# Calculated minimum direct gap and electron affinity of films with (10-10) faces that contain phosphorus

With the unnamed code, the minimum direct gap and electron affinity were computed at the PBEsol level for 9 films with (10-10) faces that contain phosphorus, which are collected in the following table.

```
crystal	crystal structure	film	minimum direct gap (eV)	electron affinity (eV)
Ga2InP3(10-10)	P6_3mc	10.2 Å	0.997	4.068
Al3In3SbAs3P2(10-10)	P31m	18.6 Å	0.983	3.957
AlP(10-10)	wurtzite	13.4 Å	1.822	4.052
In6PN5(10-10)	P31m	5.5 Å	0.808	4.418
In6SbAs2P3(10-10)	P31m	12.8 Å	0.848	4.111
BaNaP(10-10)	P-62m	6.8 Å	0.565	2.090
Al4As3P(10-10)	–	14 Å, P at the surface	1.649	4.003
In6SbAs3P2(10-10)	P31m	6.4 Å	1.264	4.280
Al2Ga2In2As3P3(10-10)	–	7 Å, P at the surface	1.159	4.177
```

The largest minimum direct gap in the table is found for AlP(10-10) (1.822 eV), the smallest for BaNaP(10-10) (0.565 eV). The electron affinity and the minimum direct gap appear to be unrelated for the crystals listed here.

AlP(10-10) and In6SbAs2P3(10-10) have nearly the same electron affinity (4.052 eV and 4.111 eV), but clearly different values of the minimum direct gap (1.822 eV and 0.848 eV). When the table is divided into the 4 crystals that contain aluminium and the rest, mean values of the minimum direct gap of 1.403 eV and 0.896 eV are found.